### Table of maximum zone-centre phonon frequency without LO shift and mean nearest-neighbour distance for crystals of space group P6/mmm that contain tin

The table below lists the maximum zone-centre phonon frequency without LO shift and mean nearest-neighbour distance of 11 crystals of space group P6/mmm that contain tin. I calculated all values with PET-OMat-S in UPET.

```
crystal      max. phonon at Γ, no LO shift (cm⁻¹)  mean nearest-neighbour distance (Å)
HfMn6Ge2Sn4                                296.66                                 2.62
MgCo6Sn6                                   268.93                                 2.65
LaYCo6Sn4                                  280.77                                 2.66
FeSn                                       240.27                                 2.67
LaNi3Sn2                                   244.09                                 2.71
YRu3Sn2                                    268.07                                 2.78
LaCu3Sn2                                   212.91                                 2.78
LaYRu6Sn4                                  266.68                                 2.78
LaRu3Sn2                                   255.19                                 2.80
LuW6Sn6                                    223.74                                 2.88
SnSb                                       111.03                                 3.09
```

I find the highest maximum zone-centre phonon frequency without LO shift for HfMn6Ge2Sn4, 296.66 cm⁻¹, and the lowest for SnSb, 111.03 cm⁻¹. A larger mean nearest-neighbour distance usually goes with a lower maximum zone-centre phonon frequency without LO shift here. Compare YRu3Sn2 with FeSn. Although YRu3Sn2 has the larger mean nearest-neighbour distance, 2.78 Å against 2.67 Å, its maximum zone-centre phonon frequency without LO shift of 268.07 cm⁻¹ is higher than that of FeSn, 240.27 cm⁻¹. Another case I want to point out involves LaYRu6Sn4 and LaNi3Sn2. I obtain a mean nearest-neighbour distance of 2.78 Å for LaYRu6Sn4 and 2.71 Å for LaNi3Sn2, so LaYRu6Sn4 has the larger mean nearest-neighbour distance. The maximum zone-centre phonon frequency without LO shift of LaYRu6Sn4, however, is higher, with 266.68 cm⁻¹ for LaYRu6Sn4 against 244.09 cm⁻¹ for LaNi3Sn2.